Let's look at 12 point defects in crystals that contain oxygen. We use SevenNet with SevenNet-0+D3(BJ) to calculate their distance to the site's neighbours and change in volume per atom, and the table sums them up.

```
crystal     crystal structure                                                              defect  mean distance to neighbours (Å)  change in volume (%)
Mg6ZnCdO8              P4/mmm                                          As-doped, cell of 32 atoms                            2.655                 10.96
TaGaO4                   P2/c                                                             12.5% S                            2.375                 10.20
SiGe3O8                  Cmmm                                          Bi-doped, cell of 24 atoms                            2.126                  6.83
CaMgSi2O6                C2/c                                          Bi-doped, cell of 40 atoms                            2.350                  6.19
TiGeO4                   Cmmm                                                               25% N                            1.957                  2.62
Mg2Zn3O5                 C2/m                                           F-doped, cell of 30 atoms                            2.266                  2.33
HfNb3O6                   R-3                                          Lu-doped, cell of 40 atoms                            2.177                  0.92
Li2MnO3                  C2/m                                           N-doped, cell of 36 atoms                            2.040                  0.53
TiO2                 P4_2/mnm  N-doped, −1.2% biaxial strain in the (001) plane, cell of 24 atoms                            1.913                  0.53
Na7Al3O8                  P-1                                          Si-doped, cell of 36 atoms                            1.661                  0.22
MgCdS2O8                 Amm2                                                             6.25% N                            1.556                 −1.25
K2Al2Sb2O7              P-3m1                                          Si-doped, cell of 26 atoms                            1.643                 −1.74
```

Of all these crystals, MgCdS2O8 with 6.25% N shows the smallest distance to the site's neighbours at 1.556 Å, while As-doped Mg6ZnCdO8 reaches 2.655 Å, the largest distance to the site's neighbours here. If we compare any two crystals, the one with the larger distance to the site's neighbours most often has the larger change in volume per atom as well. Compare F-doped Mg2Zn3O5 with Bi-doped SiGe3O8. With 2.266 Å against 2.126 Å, F-doped Mg2Zn3O5 has the larger distance to the site's neighbours, yet its change in volume per atom of 2.33 % comes out smaller than the 6.83 % we find for Bi-doped SiGe3O8.